Runs with PBEsol in VASP 6.6.1 give the elastic constant C11, Poisson's ratio, elastic constant C12 and maximum zone-centre phonon frequency without LO shift of 14 crystals that contain aluminium shown below.

```
crystal        structure  C11 (GPa)  Poisson's ratio  C12 (GPa)  max. phonon at Γ, no LO shift (cm⁻¹)
Al2CuRu3           P-3m1      406.9             0.30        156                                   353
AlRu2Mo          Heusler      359.3             0.34        220                                   319
Al3NiIrRu           P3m1      357.9             0.32        150                                   353
Nb2AlN          P6_3/mmc      332.1             0.26        136                                   624
AlNiRhRu           F-43m      275.9             0.32        198                                   333
TiAlRuW            F-43m      260.3             0.36        186                                   330
TaAl3Rh2            P4mm      242.7             0.32        167                                   388
Al2CoAg          Heusler      175.3             0.36        135                                   292
Al2Ni              P-3m1      173.0             0.31        106                                   361
Al4Pt             I4/mmm      162.2             0.30         94                                   330
ScAlGa2Se6            R3      113.7             0.37         61                                   277
AlGa4Sb2As3          R3m      108.2             0.26         39                                   360
BaAl2        cubic Laves       90.5             0.21         25                                   270
AlAgSe2             R-3m       88.5             0.39         29                                   372
```

Of all entries, Nb2AlN has the highest maximum zone-centre phonon frequency without LO shift, 624 cm⁻¹, and BaAl2 the lowest, 270 cm⁻¹. In this set, maximum zone-centre phonon frequencies without LO shift do not follow Poisson's ratios in any clear way.